Calculated gap between filled and empty levels and defect formation energy for 17 point defects in crystals that contain magnesium. Method: PBEsol. Code: GPAW.

\begin{tabular}{lrrrr}
\hline
crystal & crystal structure & defect & gap between filled and empty levels (eV) & defect formation energy (eV) \\
\hline
MgTi2CdO6 & R3 & Ti vacancy (site 2 of 2), cell of 39 atoms & 0.0 & 15.04 \\
Mg3ZnSe4 & R-3m & Mg vacancy (site 1 of 2), cell of 31 atoms & 0.0 & 3.87 \\
MgGeN2 & R3m & Ge-on-Mg antisite, cell of 28 atoms & 0.0 & 1.99 \\
Mg2TiGeO6 & R3 & Ti vacancy, cell of 39 atoms & 0.0 & 15.22 \\
MgZnCdO3 & Cm & H interstitial, +1\% biaxial strain in the (11-20) plane, cell of 25 atoms & 0.0 & 1.14 \\
MgV2O6 & C2/m & H interstitial, cell of 28 atoms & 0.1 & -0.19 \\
MgZn6Te7 & R3m & Te vacancy (site 3 of 7), cell of 41 atoms & 1.0 & 3.26 \\
MgAg2SiS4 & I-4 & Si interstitial, cell of 33 atoms & 1.0 & 2.48 \\
MgZnSe2 & P3m1 & Se-on-Zn antisite, −0.8\% biaxial strain in the (0001) plane, cell of 36 atoms & 1.1 & 2.91 \\
MgAlGaSe4 & I-4 & Se-on-Mg antisite, cell of 35 atoms & 1.3 & 3.74 \\
MgZn2O3 & P3m1 & Mg-on-Zn antisite (site 3 of 4), cell of 36 atoms & 1.4 & -2.40 \\
MgZnGe2O6 & R3 & Ge-on-Mg antisite, cell of 40 atoms & 1.4 & 5.09 \\
MgPbO2 & P4/nmm & Mg-on-Pb antisite, cell of 32 atoms & 2.1 & -2.10 \\
MgZn2S3 & I-4m2 & Zn-on-Mg antisite, cell of 30 atoms & 2.3 & 1.15 \\
Mg2ZnO3 & Immm & Zn-on-Mg antisite, +1.5\% biaxial strain in the (001) plane, cell of 30 atoms & 2.4 & 2.80 \\
MgMoH2O5 & P-1 & Mg vacancy, cell of 35 atoms & 3.0 & 8.61 \\
MgHfO3 & R3c & O interstitial, cell of 41 atoms & 4.1 & 1.49 \\
\hline
\end{tabular}

Checked defect formation energy against gap between filled and empty levels. No clear relation in this set. Defects: neutral. Energies: atoms exchanged with the pure elements.